Ionisation energy and band gap of films that contain oxygen

This table contains calculated values of the ionisation energy and band gap for 6 films that contain oxygen. The calculations were made with r2SCAN+D3(BJ)-ATM in the unnamed plane-wave code. The calculations were based on structures previously relaxed with r2SCAN.

```
crystal           crystal structure    film  ionisation energy (eV)  band gap (eV)
AlInCu2O4(10-10)              P-3m1  13.3 Å                    4.82          0.627
ScIn2Cu3O6(010)                C2/m  14.8 Å                    4.28          0.842
MgZn4O5(110)                 I4/mmm   6.4 Å                    5.07          1.659
ZrHf3O8(100)                   Cmmm  10.3 Å                    7.21          3.057
LiNbO3(001)                    C2/c  19.6 Å                    6.47          3.197
KNa2AsO4(100)                 I-42m   5.7 Å                    6.20          4.003
```

Among the crystals listed, the ionisation energy is highest for ZrHf3O8(100) at 7.21 eV and lowest for ScIn2Cu3O6(010) at 4.28 eV. Where the band gap is larger, the ionisation energy is usually higher too. KNa2AsO4(100) does not follow this tendency. Compared with ZrHf3O8(100), it has the larger band gap (4.003 eV against 3.057 eV), but the lower ionisation energy (6.20 eV against 7.21 eV).